# A comparison of crystals of three elements by density, mean nearest-neighbour distance and formation energy

The table below lists the density, mean nearest-neighbour distance and formation energy of 9 crystals of three elements, all of which I calculated with LDA in CP2K 2026.2.

```
crystal    structure  density (g/cm³)  mean nearest-neighbour distance (Å)  formation energy (eV/atom)
Bi2TeSe         P3m1              8.5                                3.006                     −0.2328
Y2InN3          Pmmm              6.9                                2.368                     −1.4336
Ga2Ge2Te5        R3m              6.6                                2.770                     −0.1504
Sb2TeSe         P3m1              6.5                                2.932                     −0.1575
Ga2AsN          P3m1              5.8                                2.080                     −0.2140
Al3Ga4N7         R3m              5.0                                1.898                     −1.2096
SiGe5P8           Pm              3.5                                2.286                      0.2139
Mg3ZnS4        P-43m              2.6                                2.366                     −1.2929
Al5BP6            Cm              2.5                                2.184                     −0.5188
```

When I compared the mean nearest-neighbour distance with the density, a larger mean nearest-neighbour distance was most of the time linked to a higher density. I noticed at least one case that does not fit. With 2.366 Å, the mean nearest-neighbour distance of Mg3ZnS4 is larger than the 2.080 Å of Ga2AsN, but the density of Mg3ZnS4 is lower, at 2.6 g/cm³ against 5.8 g/cm³. The mean density is 7.2 g/cm³ among the 3 crystals that contain tellurium and 4.4 g/cm³ among those that do not.